Volume per atom, formation energy and density across crystals of space group I-4m2

The table lists the volume per atom, formation energy and density of 8 crystals of space group I-4m2, calculated with AM05 in SIESTA. Mean atomic masses come from the formulas, not from the calculations.

```json
[
  {"crystal": "Al3Sb2As", "volume per atom (Å³)": 27.39, "formation energy (eV/atom)": -0.17, "density (g/cm³)": 4.0, "mean atomic mass (u)": 66.6},
  {"crystal": "TiGeO4", "volume per atom (Å³)": 11.30, "formation energy (eV/atom)": -2.27, "density (g/cm³)": 4.5, "mean atomic mass (u)": 30.7},
  {"crystal": "Ga3Sb2As", "volume per atom (Å³)": 27.17, "formation energy (eV/atom)": -0.18, "density (g/cm³)": 5.4, "mean atomic mass (u)": 87.9},
  {"crystal": "In3Sb2As", "volume per atom (Å³)": 33.17, "formation energy (eV/atom)": -0.12, "density (g/cm³)": 5.5, "mean atomic mass (u)": 110.5},
  {"crystal": "B3Sb2As", "volume per atom (Å³)": 16.66, "formation energy (eV/atom)": 0.29, "density (g/cm³)": 5.8, "mean atomic mass (u)": 58.5},
  {"crystal": "LuSc2AlN4", "volume per atom (Å³)": 11.12, "formation energy (eV/atom)": -1.82, "density (g/cm³)": 6.5, "mean atomic mass (u)": 43.5},
  {"crystal": "NaLu2CuO4", "volume per atom (Å³)": 12.56, "formation energy (eV/atom)": -2.51, "density (g/cm³)": 8.3, "mean atomic mass (u)": 62.6},
  {"crystal": "W4BS", "volume per atom (Å³)": 13.98, "formation energy (eV/atom)": 0.36, "density (g/cm³)": 15.4, "mean atomic mass (u)": 129.7}
]
```

Mean atomic mass and volume per atom mostly rise together: a higher mean atomic mass usually means a larger volume per atom. Not all crystals follow this. W4BS has a higher mean atomic mass than Al3Sb2As (129.7 u against 66.6 u) but a smaller volume per atom (13.98 Å³ against 27.39 Å³). Down the group, the volume per atom goes up at some steps and down at others: B3Sb2As 16.66 Å³, Al3Sb2As 27.39 Å³, Ga3Sb2As 27.17 Å³, In3Sb2As 33.17 Å³.